Effective electron mass and minimum direct gap of crystals of space group P-6m2

The table lists the effective electron mass and minimum direct gap of 8 crystals of space group P-6m2, calculated with PBE in CP2K. The geometries were taken from earlier relaxations with rev-vdW-DF2.

| crystal | electron mass (mₑ) | minimum direct gap (eV) |
|---|---|---|
| WMoTe2Se2 | 0.71 | 0.430 |
| Ga2PBr | 0.77 | 0.915 |
| GaBP2 | 0.24 | 0.959 |
| Al2PCl | 0.50 | 1.122 |
| WMoO4 | 0.63 | 1.288 |
| WMo3Se8 | 0.58 | 1.296 |
| WMo3O8 | 0.64 | 1.347 |
| WMo3S8 | 0.64 | 1.523 |

Comparing the minimum direct gap with the effective electron mass for these crystals gives no clear relation. Of the crystals in the table, 5 contain molybdenum. Their mean effective electron mass is 0.64 mₑ, while that of the others is 0.50 mₑ.